### Densities of states near the Fermi level of crystals of space group P6/mmm

This page collects the calculated densities of states near the Fermi level of 16 crystals of space group P6/mmm, obtained with PBE in GPAW. Mean atomic mass is fixed by the formula and is not a result of the calculations.

\begin{tabular}{lrr}
\hline
crystal & DOS within 0.2 eV of the Fermi level (states/eV per atom) & mean atomic mass (u) \\
\hline
Li2La & 1.05 & 50.9 \\
LuNi5 & 1.01 & 78.1 \\
HfCo3P2 & 0.82 & 69.5 \\
MoP2 & 0.64 & 52.6 \\
BaSb2 & 0.62 & 127.0 \\
Al2Mo & 0.61 & 50.0 \\
AgPb2 & 0.52 & 174.1 \\
MoB2 & 0.50 & 39.2 \\
ScP2 & 0.48 & 35.6 \\
CaCu5 & 0.42 & 59.6 \\
YZn4Au & 0.40 & 91.2 \\
LiCu2 & 0.29 & 44.7 \\
GaC6 & 0.27 & 20.3 \\
AlC6 & 0.25 & 14.1 \\
MgB2 & 0.23 & 15.3 \\
InC6 & 0.23 & 26.7 \\
\hline
\end{tabular}

Crystals with a higher density of states near the Fermi level mostly have a higher mean atomic mass as well. One exception is Li2La compared with AgPb2: a higher density of states near the Fermi level (1.05 states/eV per atom against 0.52 states/eV per atom), but a lower mean atomic mass (50.9 u against 174.1 u). Crystals that contain carbon (3 in the table) average 0.25 states/eV per atom in density of states near the Fermi level, the rest 0.58 states/eV per atom.